Surface energy, mean nearest-neighbour distance, density of states near the Fermi level and work function for a set of films with (10-10) faces

For 11 films with (10-10) faces, the surface energy, mean nearest-neighbour distance, density of states near the Fermi level and work function were calculated with r2SCAN, using VASP. The values are given in the table below.

| crystal | crystal structure | film | surface energy (J/m²) | mean nearest-neighbour distance (Å) | DOS within 0.2 eV of the Fermi level (states/eV per atom) | work function (eV) |
|---|---|---|---|---|---|---|
| InAuO2(10-10) | R-3m | 5.7 Å | 1.44 | 2.021 | 0.624 | 5.87 |
| Ir(10-10) | hcp | 11.8 Å | 2.47 | 2.672 | 1.348 | 5.54 |
| PdIr5(10-10) | P-3m1 | 4.7 Å | 2.80 | 2.580 | 1.453 | 5.30 |
| NiSe(10-10) | NiAs type | 12.7 Å | 0.54 | 2.452 | 0.610 | 5.21 |
| Pt2Si(10-10) | P-62m | 16.9 Å | 1.58 | 2.411 | 0.217 | 5.15 |
| NiRuSi(10-10) | P-62m | 11.5 Å | 2.17 | 2.375 | 0.931 | 4.94 |
| VMoN2(10-10) | P-3m1 | 4.8 Å | 2.20 | 2.021 | 0.500 | 4.55 |
| CoCuSn2(10-10) | P-3m1 | 6.9 Å | 1.12 | 2.496 | 0.592 | 4.38 |
| TiGaNi(10-10) | P-62m | 5.8 Å | 2.38 | 2.463 | 0.996 | 4.26 |
| Mg2Cu3Si(10-10) | P6_3/mmc | 12.9 Å | 1.36 | 2.534 | 0.272 | 4.03 |
| Hf(10-10) | hcp | 16.4 Å | 2.08 | 3.104 | 1.006 | 3.89 |

A higher density of states near the Fermi level tends to go with a higher surface energy in this table. An exception is found in NiSe(10-10) and Pt2Si(10-10): NiSe(10-10) has the higher density of states near the Fermi level of the two (0.610 states/eV per atom against 0.217 states/eV per atom), yet its surface energy is lower than that of Pt2Si(10-10) (0.54 J/m² against 1.58 J/m²). Similarly, the tendency is not reproduced in the comparison of InAuO2(10-10) with VMoN2(10-10). Of the two, InAuO2(10-10) has the higher density of states near the Fermi level (0.624 states/eV per atom, compared with 0.500 states/eV per atom for VMoN2(10-10)), while its surface energy (1.44 J/m²) is lower than that of VMoN2(10-10) (2.20 J/m²). The highest surface energy in the table is found for PdIr5(10-10) (2.80 J/m²), the lowest for NiSe(10-10) (0.54 J/m²).